# Elastic constant C12 and lattice parameter a for a set of crystals of space group P31m

The 10 crystals of space group P31m in the table are listed with their elastic constant C12 and lattice parameter a. These were obtained from calculations with MACE-MPA-0 in MACE.

| crystal | C12 (GPa) | a (Å) |
|---|---|---|
| MgZn2Cd3O6 | 77.2 | 5.945 |
| Zn6Te5S | 37.0 | 7.440 |
| Na2SeO | 7.7 | 7.493 |
| Na2TeO | 15.0 | 7.868 |
| Al3Ga2InP6 | 65.0 | 6.846 |
| Cd2BiAsTe6 | 26.8 | 7.247 |
| Zr2HfSi3C6 | 131.7 | 5.993 |
| Al2Ga3InAs3N3 | 56.7 | 6.172 |
| Ta5SiC6 | 213.6 | 6.256 |
| Zn5CuO6 | 112.3 | 5.688 |

The highest elastic constant C12 belongs to Ta5SiC6 (213.6 GPa), the lowest elastic constant C12 to Na2SeO (7.7 GPa). In most cases, a crystal whose lattice parameter a is larger has a lower elastic constant C12. Compare Ta5SiC6 with MgZn2Cd3O6: the lattice parameter a is 6.256 Å and 5.945 Å, so Ta5SiC6 has the larger lattice parameter a. The elastic constant C12 of Ta5SiC6 (213.6 GPa) is nevertheless higher than that of MgZn2Cd3O6 (77.2 GPa). Al2Ga3InAs3N3 and Ta5SiC6 have nearly the same lattice parameter a (6.172 Å and 6.256 Å) but clearly different values of elastic constant C12 (56.7 GPa and 213.6 GPa). The 3 crystals that contain tellurium have a mean elastic constant C12 of 26.3 GPa. The others have a mean of 94.9 GPa.